Results for the minimum optical phonon frequency and mean nearest-neighbour distance of crystals of three elements

We calculated the minimum optical phonon frequency and mean nearest-neighbour distance of 11 crystals of three elements with LDA, using SIESTA, and collected the results in the table below.

\begin{tabular}{lrr}
\hline
crystal & min. optical phonon at Γ (cm⁻¹) & mean nearest-neighbour distance (Å) \\
\hline
ScBN2 (P4/mmm) & -752.50 & 2.071 \\
MgTiO3 (I4/mcm) & -252.32 & 1.969 \\
Sn2NCl (P-4m2) & -43.50 & 2.365 \\
Ca2SbI (P3m1) & 55.20 & 3.039 \\
InSbS3 (R3m) & 58.90 & 2.635 \\
CsNa2As (Heusler) & 64.91 & 3.264 \\
Al2CdS4 (spinel) & 98.77 & 2.422 \\
Al2CuAu (P2/m) & 102.42 & 2.599 \\
NiRuSi4 (P4/mmm) & 132.05 & 2.343 \\
TiTaRu2 (Heusler) & 172.99 & 2.665 \\
CdCN2 (R-3m) & 216.35 & 1.520 \\
\hline
\end{tabular}

The mean nearest-neighbour distance and the minimum optical phonon frequency did not follow each other in any evident way. A mean minimum optical phonon frequency of -193.22 cm⁻¹ was found for the 3 crystals that contain nitrogen, and one of 54.12 cm⁻¹ for the rest. Negative entries in the phonon frequency table stood for imaginary frequencies. These indicated that the structure, as given, was not a stable form.